Films that contain indium: ionisation energy, minimum direct gap and electron affinity

We consider here 9 films that contain indium, whose ionisation energy, minimum direct gap and electron affinity were computed with PBEsol+D3 in SIESTA and are listed in the table that follows. The calculations start from structures that had been relaxed with PBE.

\begin{tabular}{lrrrrr}
\hline
crystal & crystal structure & film & ionisation energy (eV) & minimum direct gap (eV) & electron affinity (eV) \\
\hline
InCuO2(11-20) & P6\_3/mmc & 5.0 Å & 4.66 & 0.3 & 4.40 \\
Al2InSb3(11-20) & P3m1 & 6.7 Å & 4.75 & 0.4 & 4.58 \\
InAlN2(11-20) & R3m & 8.3 Å & 5.08 & 0.8 & 4.31 \\
AlInAsP(11-20) & R3m & 6.2 Å & 5.16 & 0.5 & 4.70 \\
AlIn2As2P(11-20) & P3m1 & 6.3 Å & 5.16 & 0.7 & 4.61 \\
Ga2InP3(110) & Cmc2\_1 & 11.7 Å & 5.24 & 1.7 & 3.79 \\
InN(11-20) & wurtzite & 10.7 Å & 5.31 & 0.5 & 4.91 \\
InP(110) & zinc blende & 4.2 Å & 5.40 & 2.1 & 3.53 \\
AlIn2P3(11-20) & P3m1 & 4.1 Å & 5.60 & 2.1 & 3.59 \\
\hline
\end{tabular}

A mean minimum direct gap of 1.4 eV is found for the 5 crystals that contain phosphorus, and one of 0.5 eV for the remaining crystals. There is a general tendency for the minimum direct gap to be larger in those crystals whose ionisation energy is higher. The tendency does not hold for InN(11-20) and InAlN2(11-20). Although the ionisation energy of InN(11-20) is higher (5.31 eV as against 5.08 eV), its minimum direct gap of 0.5 eV is smaller than the 0.8 eV of InAlN2(11-20).